The table below lists the band gap, formation energy and volume per atom of 11 crystals that contain zinc. All values were calculated with r2SCAN in VASP 6.6.1.

| crystal | structure | band gap (eV) | formation energy (eV/atom) | volume per atom (Å³) |
|---|---|---|---|---|
| ZnHgAs | half-Heusler | 0.000 | 0.2357 | 22.53 |
| ZnBi2 | I4/mmm | 0.000 | 0.2214 | 27.83 |
| NaZn3Al | P6/mmm | 0.000 | 0.0371 | 17.48 |
| NbZnAu6 | P4/mmm | 0.000 | -0.0199 | 17.37 |
| ZnBePb2As4 | Ama2 | 0.000 | -0.0993 | 24.97 |
| MgZnSn2As4 | Aem2 | 0.197 | -0.3106 | 26.54 |
| ZnCd3Te3Se | R3m | 0.852 | -0.5914 | 31.92 |
| ZnIn2Se4 | Aem2 | 1.393 | -0.7427 | 27.45 |
| Zn2PbO4 | Cmmm | 0.269 | -1.3534 | 12.63 |
| Zn3Cd2O5 | Imm2 | 0.478 | -1.4397 | 13.47 |
| Mg2ZnSnO4 | Cmmm | 0.216 | -1.8909 | 11.40 |

Crystals with a higher formation energy mostly have a smaller band gap. The trend is not followed by ZnCd3Te3Se and Mg2ZnSnO4. The formation energy of ZnCd3Te3Se is higher (-0.5914 eV/atom, against -1.8909 eV/atom for Mg2ZnSnO4), while the band gap of ZnCd3Te3Se, at 0.852 eV, is larger than the 0.216 eV of Mg2ZnSnO4.